For 7 films with (10-10) faces that contain palladium, the mean nearest-neighbour distance and surface energy given below were calculated with MEAM using LAMMPS 22 Jul 2025.

\begin{tabular}{lrrrr}
\hline
crystal & crystal structure & film & mean nearest-neighbour distance (Å) & surface energy (J/m²) \\
\hline
NiPd5(10-10) & P-3m1 & 9.6 Å & 2.63 & 1.610 \\
Co2Pd(10-10) & P6\_3/mmc & 14.5 Å & 2.46 & 1.988 \\
FePd(10-10) & R-3m & 6.2 Å & 2.59 & 1.966 \\
Ni2Pd(10-10) & CdI2 type & 4.6 Å & 2.47 & 1.705 \\
CoPd(10-10) & P-3m1 & 9.1 Å & 2.51 & 1.766 \\
NiPd(10-10) & R-3m & 5.4 Å & 2.52 & 1.598 \\
Pd(10-10) & hcp & 7.1 Å & 2.65 & 1.321 \\
\hline
\end{tabular}

Among these crystals, Pd(10-10) has the lowest surface energy, 1.321 J/m², while that of Co2Pd(10-10) is highest, 1.988 J/m². A larger mean nearest-neighbour distance tends to go with a lower surface energy in this table. The tendency does not hold for FePd(10-10) and Ni2Pd(10-10). Although FePd(10-10) has the larger mean nearest-neighbour distance, 2.59 Å compared with 2.47 Å, its surface energy of 1.966 J/m² is higher than the 1.705 J/m² of Ni2Pd(10-10).